**Minimum direct gap and formation energy in a set of crystals that contain lead**

Here we look at 7 crystals that contain lead. Their minimum direct gap and formation energy were calculated with PBEsol in VASP and are given in the table.

```
crystal,minimum direct gap (eV),formation energy (eV/atom)
SrZrHfPbO6 (I-4),3.41,-3.0336
Ba3Nb2PbO9 (P6_3/mmc),2.83,-2.7130
ZrSn2Pb3O9 (P4mm),2.55,-1.8453
ZrHf2Pb3O9 (P4/mmm),2.38,-2.5941
CdGePbTe4 (I-4),0.86,-0.0916
Pb2TeS (Cm),0.59,-0.4219
SnPb4Te3S2 (R-3m),0.23,-0.4002
```

Crystals with a larger minimum direct gap mostly have a lower formation energy. The tendency does not hold everywhere. Compare ZrSn2Pb3O9 and ZrHf2Pb3O9: the minimum direct gap is 2.55 eV for ZrSn2Pb3O9 and 2.38 eV for ZrHf2Pb3O9, while the formation energy is −1.8453 eV/atom for ZrSn2Pb3O9 and −2.5941 eV/atom for ZrHf2Pb3O9, so the formation energy of ZrSn2Pb3O9 is higher. CdGePbTe4 has the highest formation energy here, −0.0916 eV/atom, while SrZrHfPbO6 has the lowest formation energy, −3.0336 eV/atom.